**Change in volume per atom and distance to the site's neighbours in a set of point defects in crystals that contain cobalt**

Calculations with PET-OMat-S, performed in UPET 0.3.1, provide the change in volume per atom and distance to the site's neighbours of the 11 point defects in crystals that contain cobalt tabulated below.

```
crystal,crystal structure,defect,change in volume (%),mean distance to neighbours (Å)
Co2B,I4/mcm,25% Pd,10.2,2.5459
CoNi2Si6,P-3m1,16.7% In,10.0,2.6092
FeCo7,P4/mmm,7.14% Au,4.3,2.5758
Co,fcc,"Sb-doped, cell of 27 atoms",3.0,2.6016
FeCo2Si,Heusler,"Sn-doped, cell of 32 atoms",2.6,2.5640
CoF2,P4_2/mnm,"Fe-doped, cell of 24 atoms",0.7,2.1004
CrCo2Si,Heusler,"Ga-doped, cell of 32 atoms",0.6,2.4922
Co9S8,Fm-3m,"P-doped, cell of 34 atoms",0.0,2.1178
CoNiB2,Amm2,8.33% C,0.0,1.6665
TaAlCo2,Heusler,"Si-doped, cell of 32 atoms",-0.5,2.5337
Fe7Co,Im-3m,"Mn-doped, cell of 32 atoms",-0.6,2.4477
```

Crystals with a larger change in volume per atom tend to have a larger distance to the site's neighbours as well, although the relation is not strict. The trend does not hold for all pairs. The change in volume per atom of Fe-doped CoF2 is larger than that of Si-doped TaAlCo2 (0.7 % against -0.5 %), but its distance to the site's neighbours is smaller (2.1004 Å against 2.5337 Å). The largest change in volume per atom in the table belongs to Co2B with 25% Pd (10.2 %), whereas the smallest change in volume per atom is found for Mn-doped Fe7Co (-0.6 %).